Mean nearest-neighbour distance, work function and surface energy for a set of films with (010) faces that contain molybdenum

For 14 films with (010) faces that contain molybdenum, the mean nearest-neighbour distance, work function and surface energy were calculated with VASP at the PBEsol level and are given in the table.

```
crystal         crystal structure    film  mean nearest-neighbour distance (Å)  work function (eV)  surface energy (J/m²)
Ta3Mo2(010)                  Fmmm   9.2 Å                                 2.72                4.79                    2.8
NbMo(010)                    Cmmm  11.4 Å                                 2.72                4.59                    2.7
Ta2W3Mo(010)                 Cmm2   6.8 Å                                 2.70                4.91                    3.2
WMo2(010)                    Fmmm   6.7 Å                                 2.66                4.86                    3.3
WMo(010)                     Cmmm   8.9 Å                                 2.66                4.79                    3.3
WMo4(010)                    Fmmm   6.7 Å                                 2.65                4.85                    3.3
W2Mo3(010)                   Fmmm   8.9 Å                                 2.65                4.83                    3.3
TiMo(010)                    Cmmm  11.6 Å                                 2.64                4.70                    2.4
Ta2W2Mo(010)                 Fmm2   4.6 Å                                 2.62                4.71                    3.1
W3Mo(010)                  P2_1/m   4.4 Å                                 2.58                4.62                    3.3
Al4RuMo(010)                 Cmmm  12.7 Å                                 2.58                3.86                    1.2
WMo2Si6(010)                 Immm   7.8 Å                                 2.53                4.50                    2.7
TaWMo2Si8(010)               Cmm2   3.9 Å                                 2.48                4.47                    2.5
TiMoP2(010)                  Imm2   6.6 Å                                 2.43                4.46                    2.5
```

For most crystals in the table, a larger mean nearest-neighbour distance corresponds to a larger work function. NbMo(010) has a larger mean nearest-neighbour distance than WMo4(010) (2.72 Å against 2.65 Å), but its work function is smaller (4.59 eV against 4.85 eV).